Crystals that contain iridium: maximum zone-centre phonon frequency without LO shift, Poisson's ratio, elastic constant C13 and shear modulus

This table gives calculated values of the maximum zone-centre phonon frequency without LO shift, Poisson's ratio, elastic constant C13 and shear modulus for 9 crystals that contain iridium. The calculations were carried out with SevenNet-0 in SevenNet 0.13.0.

| crystal | structure | max. phonon at Γ, no LO shift (cm⁻¹) | Poisson's ratio | C13 (GPa) | shear modulus (GPa) |
|---|---|---|---|---|---|
| BaSrIrO4 | I4mm | 509.13 | 0.35 | 78.86 | 37 |
| Ni3Ir | R-3m | 286.45 | 0.36 | 147.31 | 75 |
| Co3IrSi4 | R3 | 400.10 | 0.35 | 161.14 | 70 |
| Al4Ni2IrRu | R-3m | 289.29 | 0.41 | 164.26 | 41 |
| Co2RhIr | R-3m | 238.90 | 0.38 | 167.73 | 64 |
| NiAgIr2 | P4mm | 262.13 | 0.35 | 168.48 | 61 |
| CuIr | WC type | 214.25 | 0.38 | 177.23 | 68 |
| NbAlCoIr | P4mm | 323.70 | 0.43 | 271.91 | 44 |
| TaAlCoIr | P4mm | 308.61 | 0.43 | 279.83 | 43 |

The values of elastic constant C13 span the interval between BaSrIrO4, at 78.86 GPa, and TaAlCoIr, at 279.83 GPa. The Poisson's ratio and the elastic constant C13 tend to rise together: most crystals with a higher Poisson's ratio also have a higher elastic constant C13. A case that does not fit is that of Ni3Ir and NiAgIr2. The Poisson's ratio is 0.36 for Ni3Ir and 0.35 for NiAgIr2, and the elastic constant C13 is 147.31 GPa and 168.48 GPa, so the crystal with the higher Poisson's ratio here has the lower elastic constant C13. Of the crystals listed, 3 contain aluminium. Their mean elastic constant C13 is 238.67 GPa, while the mean for all others is 150.12 GPa. Calculations of this kind do not show whether all of these crystals can be made, and some of them exist only on paper.